You'll find 12 crystals of space group P4/mmm listed below together with their volume per atom and density of states near the Fermi level, each calculated with LDA using VASP.

```json
[
  {"crystal": "TaAl6W", "volume per atom (Å³)": 15.0, "DOS within 0.2 eV of the Fermi level (states/eV per atom)": 0.462},
  {"crystal": "IrW", "volume per atom (Å³)": 14.5, "DOS within 0.2 eV of the Fermi level (states/eV per atom)": 0.431},
  {"crystal": "NbCo6Mo", "volume per atom (Å³)": 11.0, "DOS within 0.2 eV of the Fermi level (states/eV per atom)": 0.963},
  {"crystal": "TiGa", "volume per atom (Å³)": 14.6, "DOS within 0.2 eV of the Fermi level (states/eV per atom)": 0.684},
  {"crystal": "Cr5Mo3", "volume per atom (Å³)": 12.5, "DOS within 0.2 eV of the Fermi level (states/eV per atom)": 0.692},
  {"crystal": "Re5Mo3", "volume per atom (Å³)": 14.8, "DOS within 0.2 eV of the Fermi level (states/eV per atom)": 0.877},
  {"crystal": "Ti2TaCo3", "volume per atom (Å³)": 12.5, "DOS within 0.2 eV of the Fermi level (states/eV per atom)": 0.900},
  {"crystal": "Al2AsN", "volume per atom (Å³)": 13.3, "DOS within 0.2 eV of the Fermi level (states/eV per atom)": 0.172},
  {"crystal": "Ba2HfReO6", "volume per atom (Å³)": 13.3, "DOS within 0.2 eV of the Fermi level (states/eV per atom)": 0.238},
  {"crystal": "MnIr", "volume per atom (Å³)": 12.2, "DOS within 0.2 eV of the Fermi level (states/eV per atom)": 1.166},
  {"crystal": "GaNi6Si", "volume per atom (Å³)": 10.4, "DOS within 0.2 eV of the Fermi level (states/eV per atom)": 0.928},
  {"crystal": "Mn2CrAlN", "volume per atom (Å³)": 10.3, "DOS within 0.2 eV of the Fermi level (states/eV per atom)": 1.004}
]
```

Of all the crystals here, TaAl6W has the largest volume per atom (15.0 Å³) and Mn2CrAlN the smallest (10.3 Å³). The table suggests that the volume per atom tends to be smaller in crystals whose density of states near the Fermi level is higher, at least as a rule. There are exceptions, such as Re5Mo3 compared with Al2AsN. The density of states near the Fermi level is higher for Re5Mo3, at 0.877 states/eV per atom rather than 0.172 states/eV per atom, and yet the volume per atom is larger, at 14.8 Å³ rather than 13.3 Å³.

Measured volumes are usually a little larger than those from LDA, which means its densities run slightly high.